The data cover 11 single layers. For each one the table gives the mean nearest-neighbour distance and density of states near the Fermi level. We calculated them with optB88-vdW, using CP2K.

| crystal | mean nearest-neighbour distance (Å) | DOS within 0.2 eV of the Fermi level (states/eV per atom) |
|---|---|---|
| NbO2 | 2.09 | 1.03 |
| TaSe2 | 2.62 | 0.83 |
| Pt3Ge5Se5S3 | 2.49 | 0.38 |
| AlGaCuS4 | 2.29 | 0.33 |
| ZrTe2 | 2.93 | 0.27 |
| NbMoTe4 | 2.81 | 0.50 |
| AlGaCdS4 | 2.39 | 0.27 |
| HfTiTe4 | 2.83 | 0.37 |
| ReMoTe4 | 2.74 | 0.46 |
| TaMo2SeS5 | 2.45 | 0.32 |
| WMoTe4 | 2.79 | 0.15 |

Knowing the mean nearest-neighbour distance of a crystal here does not help predict its density of states near the Fermi level.